## Comparing crystals of space group P4/mmm that contain carbon by formation energy, lattice parameter c and bulk modulus

Here are 7 crystals of space group P4/mmm that contain carbon with their formation energy, lattice parameter c and bulk modulus. Every value comes from an LDA calculation run in SIESTA.

| crystal | formation energy (eV/atom) | c (Å) | bulk modulus (GPa) |
|---|---|---|---|
| HfTiC2 | −0.97 | 4.435 | 268.53 |
| Zr2PC | −0.99 | 4.944 | 188.05 |
| TaNbC2 | −0.71 | 4.413 | 350.55 |
| ZrWC2 | −0.42 | 4.433 | 323.00 |
| ZrTaC2 | −0.86 | 4.509 | 303.58 |
| Zr2CN | −1.75 | 4.587 | 266.45 |
| HfNbC2 | −0.87 | 4.485 | 304.22 |

There is a clear tendency here for a higher bulk modulus to come with a higher formation energy. TaNbC2 and ZrWC2 go against this trend. TaNbC2 has the higher bulk modulus (350.55 GPa against 323.00 GPa), yet its formation energy is lower, at −0.71 eV/atom against −0.42 eV/atom. With 268.53 GPa and 266.45 GPa, HfTiC2 and Zr2CN are almost twins in bulk modulus. Their formation energy is another matter: −0.97 eV/atom for HfTiC2, −1.75 eV/atom for Zr2CN.